The effective hole mass and ionisation energy of single layers

The following table summarises calculated effective hole mass and ionisation energy for 9 single layers, obtained with LDA in CP2K 2026.2. All structures entering these calculations had previously been relaxed with r2SCAN+D3(BJ).

```
crystal,hole mass (mₑ),ionisation energy (eV)
PbI2,1.1,6.609
GeP,1.5,5.869
MnS2,1.8,5.866
Bi2Te3,0.5,5.538
Mo2TeS3,2.2,5.527
GeBiTe3,0.7,5.482
Bi3SbTe6,0.4,5.430
BiSb5Te9,0.5,5.252
GaTe,0.3,5.161
```

The effective hole mass ranges from 0.3 mₑ for GaTe to 2.2 mₑ for Mo2TeS3. The effective hole mass and the ionisation energy broadly rise together. Where the effective hole mass is larger, the ionisation energy is usually higher too.

The trend does not hold for every pair. For Mo2TeS3 the effective hole mass is 2.2 mₑ, larger than the 1.1 mₑ of PbI2, but the ionisation energy of Mo2TeS3 is 5.527 eV, which is lower than the 6.609 eV found for PbI2. Separating the table into the 4 crystals that contain bismuth and the rest gives mean values of the effective hole mass of 0.5 mₑ and 1.4 mₑ respectively.